Here we compare density and mean nearest-neighbour distance for 20 crystals that contain silicon. The values come from calculations with PW91, run in GPAW. The calculations do not give the mean atomic mass. It follows directly from the formula.

| crystal | density (g/cm³) | mean nearest-neighbour distance (Å) | mean atomic mass (u) |
|---|---|---|---|
| IrSi (CsCl type) | 13.41 | 2.6068 | 110.15 |
| Ru7Si4 (P-6m2) | 8.59 | 2.4283 | 74.53 |
| NiRuSiGe (P2_1) | 8.24 | 2.4150 | 65.12 |
| SiPb (CsCl type) | 8.10 | 3.1528 | 117.64 |
| ZrTaSi2 (R-3m) | 7.45 | 2.6132 | 82.09 |
| HfSiC2 (P6_3mc) | 7.16 | 1.9609 | 57.65 |
| Co7Si4 (P-6m2) | 6.92 | 2.2973 | 47.72 |
| Hf2TiNbSi8 (Pmm2) | 6.38 | 2.5496 | 60.20 |
| VCoSi (half-Heusler) | 5.73 | 2.3497 | 45.99 |
| TiSiGe (Fdd2) | 5.41 | 2.5947 | 49.53 |
| SiSn (Pmma) | 4.42 | 2.5376 | 73.40 |
| Si2Sn (P3m1) | 3.84 | 2.4905 | 58.29 |
| SiGe (P-3m1) | 3.80 | 2.4202 | 50.36 |
| SiGe (Pmma) | 3.80 | 2.4077 | 50.36 |
| Si2GeC (P-4m2) | 3.79 | 2.0852 | 35.20 |
| Si3As4 (P6_3/m) | 3.57 | 2.4111 | 54.85 |
| Si4GeC3 (P-43m) | 3.55 | 2.0086 | 27.63 |
| SrAl2Si2 (P-3m1) | 2.88 | 2.6649 | 39.55 |
| SiGeO4 (I-4) | 2.87 | 1.6655 | 27.45 |
| Si3C (R3m) | 2.68 | 2.0338 | 24.07 |

IrSi has the highest density in the table, at 13.41 g/cm³. Si3C has the lowest density, at 2.68 g/cm³. Crystals with a higher density mostly have a higher mean atomic mass as well. The trend is not strict. Not every crystal fits. Co7Si4 has a higher density than Si2Sn (6.92 g/cm³ against 3.84 g/cm³), but a lower mean atomic mass (47.72 u against 58.29 u). More room per atom explains the result. Si2Sn has a volume per atom of 25.2 Å³, while Co7Si4 has 11.4 Å³. So Si2Sn is less dense, although its atoms are heavier. Density is mass over volume per atom. By density, NiRuSiGe and SiPb are almost equal (8.24 g/cm³ and 8.10 g/cm³). By mean atomic mass, they are not: 65.12 u against 117.64 u.